The table below lists the volume per atom and band gap of 6 crystals that contain magnesium, all calculated with PBEsol in the unnamed plane-wave code.

| crystal | structure | volume per atom (Å³) | band gap (eV) |
|---|---|---|---|
| MgHgO2 | P-4m2 | 14.425 | 0.00 |
| LiMg14Zr | Amm2 | 22.149 | 0.00 |
| MgAl2Cu | Cmcm | 16.176 | 0.00 |
| Mg2Ni | P6_222 | 16.622 | 0.00 |
| SrMg2Ag | P4/mmm | 25.378 | 0.00 |
| MgCd2Te3 | Imm2 | 33.884 | 1.19 |

The largest volume per atom belongs to MgCd2Te3 and the smallest volume per atom to MgHgO2, with 33.884 Å³ and 14.425 Å³ respectively. Sorting the table by band gap shows that the volume per atom mostly increases along with it, in the sense that a larger band gap tends to go with a larger volume per atom.